Calculated density of states near the Fermi level and mean nearest-neighbour distance for crystals that contain germanium

This table covers 13 crystals that contain germanium. The columns give density of states near the Fermi level and mean nearest-neighbour distance, calculated with PBE using VASP. The mean atomic mass comes directly from the formula, not from the calculations.

| crystal | structure | DOS within 0.2 eV of the Fermi level (states/eV per atom) | mean atomic mass (u) | mean nearest-neighbour distance (Å) |
|---|---|---|---|---|
| TaWGe2 | R-3m | 0.85 | 127.51 | 2.592 |
| Ge9Pb | R3m | 0.10 | 86.09 | 2.531 |
| TiPtSiGe | Pmn2_1 | 0.41 | 85.92 | 2.547 |
| Si2Ge3Pb | P3m1 | 0.14 | 80.21 | 2.477 |
| Ni2Pd4SiGe2 | Pm | 0.25 | 79.60 | 2.414 |
| GaGe | zinc blende | 0.61 | 71.18 | 2.510 |
| WGeC2 | P3m1 | 0.24 | 70.12 | 2.017 |
| Ni3Cu2AgGe2 | Pmm2 | 0.66 | 69.54 | 2.532 |
| Ni2Ge3 | P-3m1 | 0.55 | 67.06 | 2.509 |
| AgGeN | P6_3mc | 0.05 | 64.84 | 2.251 |
| Cu2GePbO4 | P-3m1 | 0.39 | 58.86 | 1.934 |
| ZnGeN2 | Ima2 | 0.03 | 41.51 | 1.876 |
| Si5Ge2C | R3m | 0.08 | 37.21 | 2.219 |

Sorting by the mean nearest-neighbour distance roughly sorts the crystals by the density of states near the Fermi level as well, in the same direction. One exception involves Ge9Pb and Cu2GePbO4. Of the two, Ge9Pb has the larger mean nearest-neighbour distance, 2.531 Å to 1.934 Å. Its density of states near the Fermi level, at 0.10 states/eV per atom, is lower than the 0.39 states/eV per atom of Cu2GePbO4.